The table lists the density and volume per atom of 8 crystals of space group P-43m, which we calculate with GFN1-xTB in tblite. The formula alone gives the mean atomic mass, so this column is not a calculated result.

<table>
<tr><th>crystal</th><th>mean atomic mass (u)</th><th>density (g/cm³)</th><th>volume per atom (Å³)</th></tr>
<tr><td>In4BiP3</td><td>95.15</td><td>5.3</td><td>29.977</td></tr>
<tr><td>InB3P4</td><td>33.89</td><td>3.6</td><td>15.568</td></tr>
<tr><td>Al3SbAs4</td><td>62.80</td><td>4.4</td><td>23.727</td></tr>
<tr><td>In4SbP3</td><td>84.25</td><td>5.0</td><td>28.230</td></tr>
<tr><td>Be4Te3Se</td><td>62.23</td><td>5.1</td><td>20.378</td></tr>
<tr><td>Si3C5</td><td>18.04</td><td>3.1</td><td>9.653</td></tr>
<tr><td>In4P3N</td><td>70.78</td><td>4.8</td><td>24.232</td></tr>
<tr><td>Si4Ge3C</td><td>42.78</td><td>3.6</td><td>19.484</td></tr>
</table>

In4BiP3 has the largest volume per atom in the table, 29.977 Å³, and Si3C5 has the smallest volume per atom, 9.653 Å³. Every crystal keeps its place whether we sort by volume per atom or by mean atomic mass. Averaged over the 4 crystals that contain indium, the volume per atom is 24.502 Å³, against 18.311 Å³ for the remaining crystals.